# Crystals of 5 elements: effective electron mass and minimum direct gap

For 6 crystals of 5 elements, the effective electron mass and minimum direct gap were calculated with PBE+D3(BJ) using CP2K, and the results are given below. Before these calculations, the structures had been relaxed with r2SCAN.

| crystal | structure | electron mass (mₑ) | minimum direct gap (eV) |
|---|---|---|---|
| Mg2ZnCd2HgTe6 | C2 | 0.07 | 0.808 |
| GeP2H5CI3 | Amm2 | 0.35 | 1.039 |
| SnP2H5CI3 | Amm2 | 0.28 | 1.258 |
| PbP2H5CI3 | Amm2 | 0.25 | 1.401 |
| Si3GeSeN4O | P1 | 0.71 | 3.686 |
| Na2H3CO4F | P2_1/m | 0.59 | 5.349 |

Crystals with a larger effective electron mass mostly had a larger minimum direct gap as well. GeP2H5CI3 and PbP2H5CI3 did not follow this tendency. GeP2H5CI3 had the larger effective electron mass of the two (0.35 mₑ against 0.25 mₑ), but its minimum direct gap of 1.039 eV was smaller than the 1.401 eV of PbP2H5CI3. The calculated minimum direct gap was largest for Na2H3CO4F (5.349 eV) and smallest for Mg2ZnCd2HgTe6 (0.808 eV). For GeP2H5CI3 1.039 eV, SnP2H5CI3 1.258 eV, PbP2H5CI3 1.401 eV, in which one element moved down its group, the minimum direct gap went up at every step.